Density and bulk modulus for crystals of space group Aem2

The table below gives calculated density and bulk modulus for 9 crystals of space group Aem2, obtained with MACE-MPA-0 as implemented in MACE 0.3.16.

```
crystal      density (g/cm³)  bulk modulus (GPa)
CsErSe3S                 5.5                  38
MgAg2SiS4                3.7                  54
WMoSi2Ge2                9.2                 201
AlGa                     4.1                  57
CuInS2                   4.6                  59
ZnCu2PbTe4               6.1                  35
AlInAg2Se4               5.1                  43
In2CdTe2Se2              5.3                  25
ZnCu2GeTe4               5.7                  44
```

The values of density span from 3.7 g/cm³ (MgAg2SiS4) up to 9.2 g/cm³ (WMoSi2Ge2). Across these entries, density does not follow bulk modulus in any obvious way.